## Calculated maximum zone-centre phonon frequency without LO shift, minimum optical phonon frequency and band gap for crystals that contain oxygen

Below you will find 10 crystals that contain oxygen with their maximum zone-centre phonon frequency without LO shift, minimum optical phonon frequency and band gap, all of them computed with PBEsol in VASP.

```
crystal	max. phonon at Γ, no LO shift (cm⁻¹)	min. optical phonon at Γ (cm⁻¹)	band gap (eV)
Li2NbAsO6 (R3)	739.74	162.51	2.934
YInO3 (R32)	579.64	135.00	2.599
In2O3 (P-3m1)	517.70	101.09	0.653
MgGaInO4 (R3m)	645.64	98.01	2.072
TlCu3O2 (R-3m)	646.86	64.49	0.000
Ag2O (Pn-3m)	565.87	43.77	0.000
Ba2SnPbO6 (Fm-3m)	707.47	-130.25	0.000
As2SeO2 (I4/mmm)	454.01	-185.08	0.000
ZrTiGe2O6 (P4mm)	813.88	-187.60	1.490
CdSeO3 (R-3c)	585.53	-421.72	0.000
```

The minimum optical phonon frequency is almost the same for As2SeO2 and ZrTiGe2O6, −185.08 cm⁻¹ and −187.60 cm⁻¹, while the band gap differs clearly, 0.000 eV against 1.490 eV. Crystals with a higher minimum optical phonon frequency mostly have a larger band gap as well. TlCu3O2 and ZrTiGe2O6 go against this. The minimum optical phonon frequency of TlCu3O2 is higher (64.49 cm⁻¹ against −187.60 cm⁻¹), but its band gap is smaller than that of ZrTiGe2O6 (0.000 eV against 1.490 eV). The table lists imaginary phonon frequencies as negative numbers. Any such entry shows that the crystal is not stable in the structure used.